We ran SevenNet-l3i5 in SevenNet on 15 crystals of space group P6/mmm. What came out is the mean nearest-neighbour distance and density you see in the table. Everything is calculated except the mean atomic mass. That one you read off the formula.

\begin{tabular}{lrrr}
\hline
crystal & mean nearest-neighbour distance (Å) & density (g/cm³) & mean atomic mass (u) \\
\hline
MgGa6Co6 & 2.50 & 7.64 & 61.2 \\
TaB2 & 2.01 & 12.11 & 67.5 \\
Ni3Sn2Sb & 2.65 & 8.27 & 89.2 \\
ScB2 & 2.05 & 3.66 & 22.2 \\
IrPb & 2.86 & 14.99 & 199.7 \\
GdCo5 & 2.51 & 8.98 & 75.3 \\
YNi5 & 2.49 & 7.79 & 63.7 \\
YB2 & 2.18 & 5.03 & 36.8 \\
ZrRh3B2 & 2.32 & 9.07 & 70.3 \\
LiC6 & 1.57 & 2.18 & 11.3 \\
NaLaPd10 & 2.77 & 9.07 & 102.2 \\
Cs2Zn3N2O & 2.45 & 3.59 & 63.2 \\
WSe3 & 2.50 & 5.65 & 105.2 \\
YRh5 & 2.70 & 9.68 & 100.6 \\
Gd2O3 & 2.34 & 6.12 & 72.5 \\
\hline
\end{tabular}

For the mean nearest-neighbour distance, the two ends are IrPb at 2.86 Å and LiC6 at 1.57 Å. Put the mean atomic mass next to the mean nearest-neighbour distance. Mostly, when one goes up, so does the other. The trend isn't perfect. Compare ZrRh3B2 with MgGa6Co6. Mean atomic mass: 70.3 u and 61.2 u. Mean nearest-neighbour distance: 2.32 Å and 2.50 Å. So ZrRh3B2 has the higher mean atomic mass, but its mean nearest-neighbour distance is smaller.